The elastic constant C11, elastic constant C12 and elastic constant C44 of 11 crystals of space group P4/mmm were calculated with SevenNet-l3i5, using SevenNet 0.13.0, and are collected in the table.

| crystal | C11 (GPa) | C12 (GPa) | C44 (GPa) |
|---|---|---|---|
| CoNi6Pt | 302.74 | 196 | 110.59 |
| NaYGe2O6 | 296.17 | 102 | 107.36 |
| Cu7Ir | 190.27 | 154 | 72.85 |
| LiLaTi2O6 | 306.92 | 94 | 67.05 |
| NiRuSi2 | 306.46 | 231 | 60.71 |
| TiAl5CoW | 170.77 | 177 | 56.26 |
| HfVN2 | 412.08 | 250 | 45.83 |
| Al4NiCu | 199.13 | 61 | 45.76 |
| GaInS2 | 83.52 | 51 | 17.50 |
| Ba3CdP2O | 45.65 | 18 | 7.62 |
| CsPbIF2 | 50.93 | 28 | 5.14 |

- For the majority of entries, a higher elastic constant C11 is accompanied by a higher elastic constant C12.
- LiLaTi2O6 and TiAl5CoW run counter to this trend. The elastic constant C11 is 306.92 GPa for LiLaTi2O6 and 170.77 GPa for TiAl5CoW, whereas the elastic constant C12 is 94 GPa and 177 GPa, so that the elastic constant C12 of LiLaTi2O6 is lower despite its higher elastic constant C11.
- For the 3 crystals that contain oxygen, the elastic constant C12 averages 71 GPa. The other crystals average 144 GPa.